# On the work function and density of states near the Fermi level of films that contain cobalt

Below are work function and density of states near the Fermi level of 6 films that contain cobalt, all computed with revPBE using VASP. The geometries come from an earlier PBE relaxation.

```
crystal         crystal structure    film  work function (eV)  DOS within 0.2 eV of the Fermi level (states/eV per atom)
Fe2CoCu(110)                 Pmmm   8.3 Å               4.648                                                      1.014
MnCoPd2(110)                 Pmmm   4.4 Å               4.552                                                      0.974
CoNiW2(110)                  Pmmm  10.9 Å               4.962                                                      0.935
CoPtGe2(100)               Pmn2_1   5.4 Å               4.530                                                      0.717
CoIrSiGe(100)                P2_1  13.9 Å               4.425                                                      0.696
SrCoAgAs2(100)             P4/nmm   8.7 Å               3.657                                                      0.685
```

Where the work function is larger, the density of states near the Fermi level is usually higher too. This does not hold for CoNiW2(110) and Fe2CoCu(110). Although CoNiW2(110) has the larger work function (4.962 eV against 4.648 eV), its density of states near the Fermi level of 0.935 states/eV per atom is lower than the 1.014 states/eV per atom of Fe2CoCu(110). The density of states near the Fermi level spans from 0.685 states/eV per atom for SrCoAgAs2(100) to 1.014 states/eV per atom for Fe2CoCu(110).